## Elastic constant C44, Poisson's ratio and elastic constant C12 of crystals of space group P4mm that contain oxygen

We ran PBEsol calculations in VASP 6.6.1 for 16 crystals of space group P4mm that contain oxygen, and the table gives their elastic constant C44, Poisson's ratio and elastic constant C12.

```
crystal	C44 (GPa)	Poisson's ratio	C12 (GPa)
Ba2HfTiO6	99.6	0.236	102.6
CsNbO3	26.9	0.304	95.8
TiPbSeO2	21.8	0.340	86.6
WSeO6	39.8	0.231	122.0
BaTaNO2	105.0	0.232	111.3
Ca2ZrTiO6	21.6	0.340	77.1
CaTaNO2	59.7	0.296	76.7
Ti2SnPbO6	41.6	0.268	57.7
PbTiO3	56.5	0.258	104.2
MoTeO6	63.8	0.247	203.2
Ba2TiSnO6	99.7	0.233	88.6
SrTaNO2	90.8	0.258	99.0
Ba2ZrTiO6	92.4	0.242	100.8
ReMoO6	63.9	0.295	233.6
TiPbTeO2	21.0	0.334	70.3
CaNbNO2	41.1	0.301	64.0
```

The Poisson's ratio drops steadily along CaTaNO2 0.296, SrTaNO2 0.258, BaTaNO2 0.232, where a single element is replaced by the next one down its group. There is a tendency for the elastic constant C44 to be lower in crystals whose Poisson's ratio is higher. SrTaNO2 and WSeO6 go against this. The Poisson's ratio is 0.258 for SrTaNO2 and 0.231 for WSeO6, while the elastic constant C44 is 90.8 GPa for SrTaNO2 and 39.8 GPa for WSeO6, so SrTaNO2 has the higher elastic constant C44 despite its higher Poisson's ratio.